Fermi velocity and density of states near the Fermi level for a set of crystals that contain nickel

Below are the Fermi velocity and density of states near the Fermi level of 20 crystals that contain nickel. All values come from LDA calculations run in Elk 10.4.9. The crystal structures used here had been relaxed beforehand with PBEsol.

```
crystal                mean Fermi velocity (×10⁵ m/s)  DOS within 0.2 eV of the Fermi level (states/eV per atom)
LiAl2Ni (Heusler)                                9.40                                                       0.25
Al2Ni (I4/mmm)                                   7.99                                                       0.27
MnNiSb (half-Heusler)                            7.58                                                       0.27
Al2NiPt (P4/mmm)                                 7.65                                                       0.38
Al2NiRu (Heusler)                                4.52                                                       0.40
AlNi (CsCl type)                                 7.15                                                       0.41
NiAs (NiAs type)                                 5.77                                                       0.56
AlNi2Ag (F-43m)                                  5.77                                                       0.56
MgInNi2 (Heusler)                                5.81                                                       0.58
MnNiAuGe (F-43m)                                 4.78                                                       0.59
LiNi2Sn (Heusler)                                5.45                                                       0.60
TiNi2Pt (Heusler)                                2.70                                                       0.72
TiNi2B (Heusler)                                 2.56                                                       0.72
TaNiSi (half-Heusler)                            3.81                                                       0.73
NiW3 (Cu3Au type)                                5.53                                                       0.77
NiMo3 (Cu3Au type)                               5.43                                                       0.80
Al2NiMo (Heusler)                                3.80                                                       0.85
MnNi (CsCl type)                                 3.35                                                       0.86
NiMo2 (fluorite)                                 3.52                                                       1.29
VNiSi (half-Heusler)                             1.45                                                       1.39
```

Where the density of states near the Fermi level is higher, the Fermi velocity is usually lower. For MgInNi2 and Al2NiRu, things go the other way: MgInNi2 leads in density of states near the Fermi level with 0.58 states/eV per atom against 0.40 states/eV per atom, but its Fermi velocity is higher, at 5.81 ×10⁵ m/s compared with 4.52 ×10⁵ m/s. On average, the Fermi velocity comes to 6.61 ×10⁵ m/s for the 7 crystals that contain aluminium, against 4.44 ×10⁵ m/s for the rest.